Below are the surface energy and mean nearest-neighbour distance for 11 films with (001) faces. I obtained every value from MACE-MPA-0 calculations run in MACE.

| crystal | crystal structure | film | surface energy (J/m²) | mean nearest-neighbour distance (Å) |
|---|---|---|---|---|
| InP(001) | rock salt | 13.8 Å | 0.3 | 2.7206 |
| ScSb(001) | rock salt | 17.6 Å | 0.5 | 2.9140 |
| LaAs(001) | rock salt | 6.1 Å | 0.6 | 2.9746 |
| CoTe2(001) | Pnnm | 9.8 Å | 0.6 | 2.4781 |
| MgO(001) | rock salt | 10.5 Å | 0.7 | 2.1204 |
| TiAu2(001) | I4/mmm | 4.2 Å | 1.1 | 2.8479 |
| ZrN(001) | rock salt | 20.5 Å | 1.4 | 2.2682 |
| Ni3Pd2(001) | C2/m | 10.9 Å | 1.9 | 2.4972 |
| Ti2NbN3(001) | Immm | 18.3 Å | 2.3 | 2.1076 |
| TiSi(001) | Pnma | 19.9 Å | 2.4 | 2.4561 |
| NiB(001) | Cmcm | 6.0 Å | 2.7 | 1.9440 |

As far as I can see, the surface energy tends to run against the mean nearest-neighbour distance: where the mean nearest-neighbour distance is larger, the surface energy is usually lower. The trend fails for Ni3Pd2(001) and MgO(001). Ni3Pd2(001) leads in mean nearest-neighbour distance, 2.4972 Å to 2.1204 Å, and yet its surface energy of 1.9 J/m² is higher than the 0.7 J/m² of MgO(001). I also found LaAs(001) and InP(001) to go against the trend. The mean nearest-neighbour distance of LaAs(001) is larger, at 2.9746 Å compared with 2.7206 Å for InP(001), but its surface energy is higher, at 0.6 J/m² against 0.3 J/m². LaAs(001) comes out with the largest mean nearest-neighbour distance in the table, 2.9746 Å, while the smallest mean nearest-neighbour distance, 1.9440 Å, belongs to NiB(001). The mean nearest-neighbour distance of CoTe2(001), 2.4781 Å, is close to that of TiSi(001), 2.4561 Å. The surface energy is not, since I get 0.6 J/m² and 2.4 J/m².